This table holds calculated ionisation energy, minimum direct gap and energy above the bulk for 6 sheets that contain bismuth. The method is rVV10, the program VASP.

```
crystal            form  ionisation energy (eV)  minimum direct gap (eV)  energy above the bulk (J/m²)
InBiI2Br4      3 layers                   6.673                      2.0                           0.2
Bi4Se3S3   single layer                   5.489                      1.1                           0.6
Bi2Te3     single layer                   5.509                      1.0                           0.4
SiBiTe3        3 layers                   5.108                      0.8                           0.4
BiSe2          3 layers                   4.995                      0.8                           0.6
GeBiTe3        2 layers                   5.182                      0.7                           0.4
```

In most cases, the crystals with the higher ionisation energy also have the larger minimum direct gap. Against this tendency, GeBiTe3 has a higher ionisation energy than BiSe2 (5.182 eV against 4.995 eV) and yet a smaller minimum direct gap (0.7 eV against 0.8 eV).